This table holds 8 magnesium-doped crystals. For each one it gives the maximum gap near the Fermi level, distance to the site's neighbours and change in volume per atom, as calculated with PBEsol in Quantum ESPRESSO.

<table>
<tr><th>crystal</th><th>crystal structure</th><th>defect</th><th>max. gap near the Fermi level (eV)</th><th>mean distance to neighbours (Å)</th><th>change in volume (%)</th></tr>
<tr><td>ZnCdSe2</td><td>P-4m2</td><td>Mg-doped, cell of 32 atoms</td><td>0.8</td><td>2.57</td><td>0.888</td></tr>
<tr><td>BaLiF3</td><td>cubic perovskite</td><td>Mg-doped, cell of 40 atoms</td><td>6.7</td><td>1.96</td><td>2.048</td></tr>
<tr><td>Na3Sb</td><td>P6_3/mmc</td><td>Mg-doped, cell of 24 atoms</td><td>0.3</td><td>3.33</td><td>-0.421</td></tr>
<tr><td>NbAu3Te4</td><td>P-43m</td><td>Mg-doped, cell of 32 atoms</td><td>0.7</td><td>2.74</td><td>1.360</td></tr>
<tr><td>NaLiNb2O6</td><td>R3</td><td>Mg-doped, cell of 40 atoms</td><td>2.8</td><td>2.15</td><td>-0.200</td></tr>
<tr><td>ScAlO3</td><td>R3c</td><td>Mg-doped, cell of 40 atoms</td><td>4.7</td><td>2.05</td><td>1.844</td></tr>
<tr><td>AlIn5As3P3</td><td>P3m1</td><td>Mg-doped, cell of 36 atoms</td><td>0.4</td><td>2.52</td><td>-0.331</td></tr>
<tr><td>YSc3InN5</td><td>I4mm</td><td>Mg-doped, cell of 50 atoms</td><td>0.3</td><td>2.29</td><td>-1.303</td></tr>
</table>

- Crystals with a larger change in volume per atom mostly have a larger maximum gap near the Fermi level as well. There are exceptions.
- Compare Mg-doped NbAu3Te4 and Mg-doped NaLiNb2O6: change in volume per atom 1.360 % and -0.200 %, maximum gap near the Fermi level 0.7 eV and 2.8 eV. Here the crystal with the larger change in volume per atom has the smaller maximum gap near the Fermi level, against the trend.
- Of all crystals here, Mg-doped BaLiF3 has the largest change in volume per atom. Its value is 2.048 %. The smallest change in volume per atom belongs to Mg-doped YSc3InN5, with -1.303 %.